For 16 crystals of four elements I calculated the band gaps with mBJ, running the calculations in VASP. The table lists the results. The geometries were relaxed with PBE in a separate step before I ran these calculations. Note on the mean atomic mass: it is derived from the formula, not from the calculations.

\begin{tabular}{lrrr}
\hline
crystal & structure & band gap (eV) & mean atomic mass (u) \\
\hline
Ti2SnPb3O9 & Pm & 2.821 & 65 \\
Si2GeSnO8 & C2 & 5.515 & 31 \\
ScAlGa2O6 & R3 & 5.670 & 31 \\
Al2In3As2P3 & Cm & 1.670 & 64 \\
Zr2SiGeO8 & I-4 & 5.123 & 34 \\
K3CO3F & R-3c & 7.641 & 25 \\
LiMnPO4 & I-4 & 4.587 & 22 \\
KHf2BiO6 & Amm2 & 4.761 & 70 \\
Al3GaAs3P & R3m & 2.046 & 51 \\
Sr2ScNbO6 & P4/mmm & 1.555 & 41 \\
Sr2SnPbO6 & I4/m & 1.570 & 60 \\
K2ZrZnO4 & F-43m & 4.514 & 37 \\
AlInCu2O4 & C2/m & 1.074 & 42 \\
MgZnGa4O8 & F-43m & 4.624 & 35 \\
Al8Bi2SbAs5 & I-42m & 1.080 & 71 \\
HfSi2Ge3N8 & Pm & 3.445 & 40 \\
\hline
\end{tabular}

In this table K3CO3F reaches the largest band gap, 7.641 eV, while AlInCu2O4 has the smallest band gap, 1.074 eV. Most crystals with a higher mean atomic mass come out with a smaller band gap. Against this tendency, the band gap of KHf2BiO6 (4.761 eV) is larger than that of Sr2ScNbO6 (1.555 eV), although KHf2BiO6 has a higher mean atomic mass (70 u against 41 u). For KHf2BiO6 I get a mean atomic mass of 70 u and for Al8Bi2SbAs5 one of 71 u, nearly the same. The band gap, however, is 4.761 eV for KHf2BiO6 and 1.080 eV for Al8Bi2SbAs5. The 3 crystals that contain potassium have a mean band gap of 5.639 eV, the others one of 3.137 eV.